# Calculated substitution energy and maximum atomic spin moment of antimony-doped crystals

We calculate the substitution energy and maximum atomic spin moment of 9 antimony-doped crystals with PBE, using GPAW, and collect the results in the table below.

```
crystal    crystal structure                             defect  substitution energy (eV)  max. spin moment of an atom (μB)
MgAl2O4               spinel         Sb-doped, cell of 28 atoms                     8.103                             0.237
TiCrO4                  Cmmm         Sb-doped, cell of 24 atoms                     4.498                             2.189
SiGeN2O                 P2_1         Sb-doped, cell of 30 atoms                     2.931                             0.182
GaS                        –  Sb-doped, sheet, cell of 36 atoms                     2.536                             0.156
FeS2                    Pnnm         Sb-doped, cell of 24 atoms                     1.668                             0.243
HfSi2SnO8              I-4m2         Sb-doped, cell of 48 atoms                     1.665                             0.251
S                     P3_221         Sb-doped, cell of 27 atoms                     0.433                             0.291
InCo3SnS2               R-3m         Sb-doped, cell of 28 atoms                     0.393                             0.109
CeCu2Ge2              I4/mmm         Sb-doped, cell of 25 atoms                     0.385                             0.623
```

At the top of the range for maximum atomic spin moment stands Sb-doped TiCrO4 with 2.189 μB. At the bottom stands Sb-doped InCo3SnS2 with 0.109 μB. Sorting by substitution energy does not bring the maximum atomic spin moment values into any clear order. The defects are neutral, and their energies refer to atoms exchanged with the pure elements.